Films that contain silicon and their calculated surface energy and mean nearest-neighbour distance

These 11 films that contain silicon are listed with their surface energy and mean nearest-neighbour distance, which we calculated with PET-OMat-S in UPET 0.3.1.

<table>
<tr><th>crystal</th><th>crystal structure</th><th>film</th><th>surface energy (J/m²)</th><th>mean nearest-neighbour distance (Å)</th></tr>
<tr><td>Ni3Si(311)</td><td>Cu3Au type</td><td>5.2 Å</td><td>2.26</td><td>2.33</td></tr>
<tr><td>W2MoSi6(100)</td><td>Fmmm</td><td>6.8 Å</td><td>2.06</td><td>2.56</td></tr>
<tr><td>ZnSiN2(100)</td><td>Pna2_1</td><td>13.1 Å</td><td>1.86</td><td>1.79</td></tr>
<tr><td>NbSiC2(11-20)</td><td>P3m1</td><td>4.8 Å</td><td>1.83</td><td>1.91</td></tr>
<tr><td>NiSi(001)</td><td>Pnma</td><td>14.0 Å</td><td>1.81</td><td>2.28</td></tr>
<tr><td>HfTaSi2(11-20)</td><td>R-3m</td><td>7.3 Å</td><td>1.75</td><td>2.54</td></tr>
<tr><td>WSiGe(010)</td><td>Cm</td><td>6.9 Å</td><td>1.74</td><td>2.59</td></tr>
<tr><td>Rh3Si2(0001)</td><td>P-3m1</td><td>10.1 Å</td><td>1.66</td><td>2.41</td></tr>
<tr><td>FeNiSi2(100)</td><td>P2_1</td><td>8.9 Å</td><td>1.58</td><td>2.31</td></tr>
<tr><td>Zr2Si3Ge(001)</td><td>C2/m</td><td>14.9 Å</td><td>1.35</td><td>2.59</td></tr>
<tr><td>Si3C(11-20)</td><td>R3m</td><td>6.8 Å</td><td>0.92</td><td>1.99</td></tr>
</table>

In this table, mean nearest-neighbour distance and surface energy show no clear relation. Compare W2MoSi6(100) and Zr2Si3Ge(001): the mean nearest-neighbour distance is almost equal (2.56 Å against 2.59 Å), the surface energy is not (2.06 J/m² against 1.35 J/m²).